# Young's modulus and maximum zone-centre phonon frequency without LO shift across crystals that contain ruthenium

The table lists the Young's modulus and maximum zone-centre phonon frequency without LO shift of 15 crystals that contain ruthenium, calculated with SevenNet-l3i5 in SevenNet.

```
crystal    structure  Young's modulus (GPa)  max. phonon at Γ, no LO shift (cm⁻¹)
Sr2TaRuO6       C2/m                    123                                   799
Al3NiRu         I4mm                    113                                   411
NiRuSi2         P2_1                    170                                   395
Ni2RuSi6      I4/mmm                     75                                   385
Al4CuRu         I422                     71                                   354
AlCuIrRu        P4mm                    174                                   331
Al6CoNiRu       P3m1                     53                                   329
Al2Co3Ru3      P-6m2                     97                                   319
MgZrAlRu       F-43m                     37                                   315
CoNiRu2           Cm                    184                                   275
Al4NiRu         R-3m                     52                                   269
GaRu3       P6_3/mmc                     32                                   223
LaRu3Pb2      P6/mmm                     75                                   205
CoIrRu2       I4/mmm                    249                                   198
Zn3Ru2        P4_132                     68                                   189
```

In this table, maximum zone-centre phonon frequency without LO shift and Young's modulus show no clear relation. Compare AlCuIrRu and Al6CoNiRu. Their maximum zone-centre phonon frequencies without LO shift are close, 331 cm⁻¹ and 329 cm⁻¹, yet their Young's moduli are 174 GPa and 53 GPa.